**Calculated mean nearest-neighbour distance and density of states near the Fermi level for crystals of space group Pmn2_1**

The table lists mean nearest-neighbour distance and density of states near the Fermi level for 9 crystals of space group Pmn2_1, calculated with PBEsol in VASP. The mean atomic mass is not a calculated result. It follows from the formula.

```
crystal   mean nearest-neighbour distance (Å)  DOS within 0.2 eV of the Fermi level (states/eV per atom)  mean atomic mass (u)
Mn2AlB                                  2.091                                                        0.8                 36.92
Sn3C                                    2.195                                                        0.4                 92.04
GaNi2Sb                                 2.419                                                        0.3                 77.22
ZrPdSi2                                 2.561                                                        0.3                 63.45
TiAl2Ni                                 2.589                                                        0.7                 40.13
ScTaAl2                                 2.637                                                        0.6                 69.97
PtSnSb                                  2.653                                                        0.3                145.18
InPt2Bi                                 2.757                                                        0.5                178.49
AgAuPdSn                                2.854                                                        0.4                132.49
```

- A larger mean nearest-neighbour distance tends to go with a higher mean atomic mass in this set.
- The trend breaks for TiAl2Ni and Sn3C. Although the mean nearest-neighbour distance of TiAl2Ni is larger, at 2.589 Å against 2.195 Å, its mean atomic mass of 40.13 u is lower than the 92.04 u of Sn3C.
- Of all entries, AgAuPdSn reaches the largest mean nearest-neighbour distance (2.854 Å), while Mn2AlB has the smallest (2.091 Å).